### Mean nearest-neighbour distance, band gap and minimum optical phonon frequency of crystals of space group P-6m2 that contain nitrogen

The table holds calculated mean nearest-neighbour distance, band gap and minimum optical phonon frequency. It covers 9 crystals of space group P-6m2 that contain nitrogen. The calculations used LDA in VASP 6.6.1.

| crystal | mean nearest-neighbour distance (Å) | band gap (eV) | min. optical phonon at Γ (cm⁻¹) |
|---|---|---|---|
| GaAlN2 | 1.8975 | 2.07 | -281 |
| NbW2CN2 | 2.1765 | 0.00 | 144 |
| AlBN2 | 1.6463 | 2.28 | -71 |
| YAlN2 | 2.1368 | 0.54 | -358 |
| Al2PN | 2.0991 | 0.00 | -309 |
| ScAlN2 | 2.0180 | 1.58 | -52 |
| TaNbN2 | 2.2044 | 0.00 | 187 |
| ZrTaN2 | 2.2019 | 0.00 | 149 |
| InBAsN | 1.9921 | 0.59 | -65 |

Crystals that contain aluminium: 5 entries, mean band gap 1.29 eV. All others: mean band gap 0.15 eV. There is a negative tendency. Where the band gap is larger, the mean nearest-neighbour distance is mostly smaller. Not every pair fits. For YAlN2 the band gap is 0.54 eV and the mean nearest-neighbour distance is 2.1368 Å. For Al2PN they are 0.00 eV and 2.0991 Å. The mean nearest-neighbour distance of YAlN2 is larger, although its band gap is larger.

Read the negative entries as imaginary frequencies. They show that the structure is not stable in this form.